### Crystals of space group Cmcm that contain hydrogen: computed volume per atom, lattice parameter c and formation energy

Listed below are the volume per atom, lattice parameter c and formation energy of 6 crystals of space group Cmcm that contain hydrogen. The values were calculated with CP2K at the LDA level.

```
crystal  volume per atom (Å³)  c (Å)  formation energy (eV/atom)
SiH4                     6.67   3.87                       0.254
GeH4                     7.77   4.11                       0.179
SnH4                     9.90   4.42                       0.071
CoHSe2                  15.79   4.66                      −0.192
CrHSe2                  17.66   4.94                      −0.296
ZrH4                     9.19   5.73                      −0.358
```

With 5.73 Å, the lattice parameter c of ZrH4 is the largest in the set. The smallest lattice parameter c, 3.87 Å, is calculated for SiH4. The ranking by lattice parameter c is the exact inverse of the ranking by formation energy, without exception. With LDA, volumes are generally underestimated slightly, and densities are correspondingly overestimated.